# Calculated density and mean nearest-neighbour distance of crystals that contain lithium

We calculate the density and mean nearest-neighbour distance of 8 crystals that contain lithium. We use PET-OMat-S and run the calculations in UPET. The table below shows the results.

```
crystal         structure  density (g/cm³)  mean nearest-neighbour distance (Å)
LiNi3C              Pm-3m            6.191                               2.0249
Li3N             P6_3/mmc            1.673                               2.0556
LiMg14BiO16        P4/mmm            4.104                               2.0741
LiGa2CuS4           I-42m            3.594                               2.3224
Li2AlCuAs2            R3m            4.087                               2.4639
Li2S         antifluorite            1.650                               2.4670
Li2Zn                 R3m            2.639                               2.7932
Li4InAuSn2           R-3m            6.501                               2.7999
```

The mean nearest-neighbour distance neither rises nor falls in any clear way with the density here. Li3N and Li2S match closely in density, at 1.673 g/cm³ and 1.650 g/cm³. In mean nearest-neighbour distance they differ clearly, with 2.0556 Å and 2.4670 Å. Li2S shows the lowest density, 1.650 g/cm³. Li4InAuSn2 shows the highest, 6.501 g/cm³.